### Calculated Debye temperature, longitudinal speed of sound and shear modulus for crystals that contain sodium

The values in this table were calculated, not taken from elsewhere: Debye temperature, longitudinal speed of sound and shear modulus for 13 crystals that contain sodium, from PET-OMat-S runs in UPET. Unlike the other columns, the mean atomic mass came from the formula alone.

| crystal | mean atomic mass (u) | elastic Debye temperature (K) | longitudinal speed of sound (km/s) | shear modulus (GPa) |
|---|---|---|---|---|
| NaPt2 (cubic Laves) | 138 | 265.83 | 3.92 | 55.6 |
| Na3SbSe2S2 (Fmm2) | 52 | 182.20 | 2.93 | 8.8 |
| NaAs (P4/mmm) | 49 | 322.51 | 4.60 | 28.3 |
| NaScNi4Si2 (P-6m2) | 45 | 385.94 | 4.97 | 41.0 |
| Na2Zn2SeC (P4mm) | 45 | 229.21 | 3.85 | 13.2 |
| Na2WSnO6 (R-3) | 44 | 468.22 | 6.05 | 63.6 |
| Na3LiBr3Cl (R3m) | 44 | 134.82 | 3.00 | 3.7 |
| Na7Ag2P3 (C2/m) | 39 | 200.31 | 3.90 | 7.0 |
| Na3In2CoO6 (C2/m) | 38 | 486.63 | 5.68 | 59.9 |
| Na2Cu2MoO6 (C2/m) | 33 | 421.41 | 5.19 | 38.4 |
| NaLi7Se4 (P-43m) | 32 | 341.38 | 4.65 | 21.5 |
| KNa2Cl3 (Immm) | 32 | 261.06 | 4.14 | 11.1 |
| NaLiTi2O4 (C2/m) | 24 | 645.41 | 7.25 | 69.5 |

There was a general tendency for a higher longitudinal speed of sound to go with a higher Debye temperature. One exception was Na2WSnO6: its longitudinal speed of sound was higher than that of Na3In2CoO6 (6.05 km/s against 5.68 km/s), yet its Debye temperature was lower (468.22 K against 486.63 K). I split the table into the 4 crystals that contain oxygen and the remainder. The mean longitudinal speed of sound was 6.04 km/s for the first group and 4.00 km/s for the second. NaLiTi2O4 had the highest longitudinal speed of sound in the table (7.25 km/s), and Na3SbSe2S2 had the lowest longitudinal speed of sound (2.93 km/s).